# Calculation of maximum gap near the Fermi level and change in volume per atom for aluminium-doped crystals that contain oxygen

The table lists the maximum gap near the Fermi level and change in volume per atom of 7 aluminium-doped crystals that contain oxygen, as calculated at the LDA level with CP2K 2026.2.

| crystal | crystal structure | defect | max. gap near the Fermi level (eV) | change in volume (%) |
|---|---|---|---|---|
| CdH2O2 | P-3m1 | Al-doped, +1% biaxial strain in the (0001) plane, cell of 30 atoms | 1.034 | 0.5 |
| ZnSnO3 | R3c | Al-doped, cell of 40 atoms | 1.595 | -2.1 |
| TiO2 | P4_2/mnm | Al-doped, +1.2% biaxial strain in the (001) plane, cell of 24 atoms | 1.825 | -0.5 |
| GeSnO4 | P-42_1m | Al-doped, cell of 24 atoms | 1.854 | -3.1 |
| SiGeO4 | Cmmm | Al-doped, cell of 24 atoms | 3.458 | 1.8 |
| Zr2SiGeO8 | P-4m2 | Al-doped, cell of 24 atoms | 4.594 | -5.1 |
| SiCO4 | C222_1 | Al-doped, cell of 24 atoms | 6.939 | 10.9 |

No clear relation between the change in volume per atom and the maximum gap near the Fermi level is apparent in this table.